Minimum direct gap and energy above the bulk across a set of sheets that contain selenium

The table below lists the minimum direct gap and energy above the bulk of 10 sheets that contain selenium, all calculated with PBE+D3(BJ) in GPAW 26.7.0.

| crystal | form | minimum direct gap (eV) | energy above the bulk (J/m²) |
|---|---|---|---|
| Ga3InSe2S2 | single layer | 2.055 | 0.3 |
| AlGaIn2Se6 | single layer | 1.167 | 0.3 |
| In3TeSeS | 2 layers | 1.114 | 0.3 |
| In2TeSe | 3 layers | 0.637 | 0.3 |
| AgBiP2Se6 | single layer | 1.548 | 0.4 |
| YBiSe2S | 2 layers | 0.762 | 0.4 |
| ZrHf4Se10 | single layer | 0.482 | 0.4 |
| Bi5SbTe8Se | single layer | 1.149 | 0.4 |
| As2Se2S | single layer | 1.122 | 0.5 |
| W4SeS7 | single layer | 1.863 | 0.5 |

Here the energy above the bulk varies without any evident dependence on the minimum direct gap. The minimum direct gap is nearly identical for In3TeSeS and As2Se2S, at 1.114 eV and 1.122 eV, but their energy above the bulk differs markedly, being 0.3 J/m² and 0.5 J/m² respectively.